Volume per atom and density of crystals of two elements: Calculated Values

For 12 crystals of two elements, the volume per atom and density were calculated with PBE0 using the unnamed code, and the table gives the results. Of the quantities shown, the mean atomic mass is the one set by the formula alone.

| crystal | structure | volume per atom (Å³) | mean atomic mass (u) | density (g/cm³) |
|---|---|---|---|---|
| MgH2 | rutile | 10.07 | 8.77 | 1.4 |
| MgS | wurtzite | 22.67 | 28.18 | 2.1 |
| BN | P6_3/mmc | 8.97 | 12.41 | 2.3 |
| AlP | wurtzite | 20.49 | 28.98 | 2.3 |
| MgO | WC type | 9.63 | 20.15 | 3.5 |
| TiAl | CsCl type | 15.74 | 37.42 | 3.9 |
| GaP | zinc blende | 20.44 | 50.35 | 4.1 |
| CaSe | CsCl type | 24.01 | 59.52 | 4.1 |
| GaF | CsCl type | 15.90 | 44.36 | 4.6 |
| SnO | P4/nmm | 18.19 | 67.35 | 6.1 |
| TiSe | NiAs type | 17.06 | 63.42 | 6.2 |
| PbS | WC type | 26.89 | 119.63 | 7.4 |

The density ranges from 1.4 g/cm³ for MgH2 to 7.4 g/cm³ for PbS. Crystals with a higher density mostly have a higher mean atomic mass as well. Compare BN with MgS: the density is 2.3 g/cm³ against 2.1 g/cm³, while the mean atomic mass is 12.41 u against 28.18 u, so BN has the lower mean atomic mass despite the higher density. Volume per atom explains why MgS is less dense than BN. It is 22.67 Å³ for MgS and 8.97 Å³ for BN. With density defined as mean atomic mass over volume per atom, this outweighs the heavier atoms of MgS. Averaged over the 3 crystals that contain magnesium, the density is 2.3 g/cm³, against 4.6 g/cm³ for the rest.